Table of layer spacing, interlayer binding energy and mean nearest-neighbour distance for sheets that contain sulfur

Listed below are 7 sheets that contain sulfur together with their layer spacing, interlayer binding energy and mean nearest-neighbour distance, as obtained from calculations with LDA in Quantum ESPRESSO 7.5.

```
crystal	form	layer spacing (Å)	binding energy of the two layers (J/m²)	mean nearest-neighbour distance (Å)
WTeS	turned 180°, S over Te	7.17	0.1005	2.50
MoTeS	turned 180°, Te over S	7.13	0.1065	2.50
ZrSeS	turned 180°, S over Se	6.38	0.1159	2.57
HfS2	parallel, S over S	6.26	0.0999	2.50
WSeS	turned 180°, S over W	6.23	0.2149	2.43
WS2	turned 180°, S over a hollow	6.17	0.1517	2.38
TaS2	turned 180°, S over a hollow	5.78	0.2894	2.44
```

Ordering the crystals by layer spacing shows that the interlayer binding energy mostly runs the other way. Those with a larger layer spacing usually have a lower interlayer binding energy. The trend does not hold for all pairs. The layer spacing of MoTeS is larger than that of HfS2 (7.13 Å against 6.26 Å), but its interlayer binding energy is higher (0.1065 J/m² against 0.0999 J/m²).